Minimum direct gap and effective electron mass of crystals of four elements

The table lists minimum direct gap and effective electron mass for 6 crystals of four elements. All values were calculated with rev-vdW-DF2 in CP2K 2026.2. Before these calculations, the structures had been relaxed with LDA.

```
crystal           minimum direct gap (eV)  electron mass (mₑ)
ScZnInO4 (R3m)                       1.88               0.267
Cs2NaYF6 (Fm-3m)                     7.68               0.439
Cs2LiYF6 (Fm-3m)                     8.07               0.444
Cs2RbYF6 (Fm-3m)                     6.59               0.455
Cs2KYF6 (Fm-3m)                      7.10               0.459
Cs2YAgF6 (Fm-3m)                     3.55               0.484
```

No clear tendency links the minimum direct gap to the effective electron mass in these data. Going down the group in the series Cs2LiYF6 8.07 eV, Cs2NaYF6 7.68 eV, Cs2KYF6 7.10 eV, Cs2RbYF6 6.59 eV, the minimum direct gap decreases at every step. The largest minimum direct gap in the table is that of Cs2LiYF6, 8.07 eV. The smallest is that of ScZnInO4, 1.88 eV.